Calculations with PBE+D3(BJ) in VASP 6.6.1 were performed for 6 crystals of space group P6_3/mmc that contain selenium, and the resulting mean nearest-neighbour distance and bulk modulus are collected in the table below.

| crystal | mean nearest-neighbour distance (Å) | bulk modulus (GPa) |
|---|---|---|
| HfSe2 | 2.685 | 40 |
| CdSe | 2.654 | 53 |
| RuSe2 | 2.491 | 55 |
| ZrSe2 | 2.704 | 39 |
| TaSe2 | 2.595 | 51 |
| WSe2 | 2.536 | 58 |

For most entries, a larger mean nearest-neighbour distance is accompanied by a lower bulk modulus. CdSe and TaSe2 run against this tendency. Although CdSe has the larger mean nearest-neighbour distance (2.654 Å, compared with 2.595 Å for TaSe2), its bulk modulus of 53 GPa is higher than the 51 GPa of TaSe2. The mean nearest-neighbour distance ranges from 2.491 Å for RuSe2 to 2.704 Å for ZrSe2.